We run the unnamed code with LDA on 8 crystals of space group R-3m and report their calculated Young's modulus and maximum zone-centre phonon frequency without LO shift in the table.

| crystal | Young's modulus (GPa) | max. phonon at Γ, no LO shift (cm⁻¹) |
|---|---|---|
| Cu4Pt | 218.2 | 268.21 |
| MgSc4Al2Cd | 115.6 | 288.78 |
| Y2ScInN4 | 287.0 | 593.69 |
| Y2ScGaN4 | 240.2 | 615.67 |
| Sc4C3 | 113.1 | 619.24 |
| Zr5Si2C3 | 295.1 | 619.81 |
| Y2ScAlN4 | 305.2 | 651.02 |
| YTaC2 | 406.7 | 688.49 |

Crystals with a higher Young's modulus mostly have a higher maximum zone-centre phonon frequency without LO shift as well. One exception involves Cu4Pt and Sc4C3. The Young's modulus of Cu4Pt is higher (218.2 GPa against 113.1 GPa), but its maximum zone-centre phonon frequency without LO shift is lower (268.21 cm⁻¹ against 619.24 cm⁻¹).

The series Y2ScAlN4 305.2 GPa, Y2ScGaN4 240.2 GPa, Y2ScInN4 287.0 GPa shows no steady trend in the Young's modulus down the group. At 406.7 GPa, the Young's modulus of YTaC2 exceeds that of every other crystal here, and at 113.1 GPa, the Young's modulus of Sc4C3 falls below all the rest.